The values in this table were calculated, not taken from elsewhere: band gaps for 13 crystals of space group R-3m, from LDA runs in PySCF. The structures were not relaxed in these runs, as that had already been done with PBEsol. The mean atomic mass was derived from the formula rather than from the runs.

| crystal | band gap (eV) | mean atomic mass (u) |
|---|---|---|
| NbAuP2 | 0.0 | 88 |
| Sn6As3P | 0.0 | 97 |
| NbAgP2 | 0.0 | 66 |
| Bi | 0.0 | 209 |
| Pb2SeS | 0.2 | 131 |
| Ba2SbCl | 0.8 | 108 |
| Ba2AsCl | 1.1 | 96 |
| LiScS2 | 1.3 | 29 |
| K4TaAlCl12 | 1.5 | 44 |
| RbScS2 | 1.5 | 49 |
| Ca2PI | 1.5 | 60 |
| K4TaInCl12 | 1.9 | 49 |
| SiGe5N8 | 2.1 | 36 |

- Crystals with a larger band gap mostly had a lower mean atomic mass.
- This did not hold for Ba2SbCl compared with NbAgP2. With a larger band gap of 0.8 eV against 0.0 eV, Ba2SbCl still had a higher mean atomic mass, 108 u against 66 u.
- Taking only the 4 crystals that contain phosphorus, I got a mean band gap of 0.4 eV. The others gave a mean of 1.2 eV.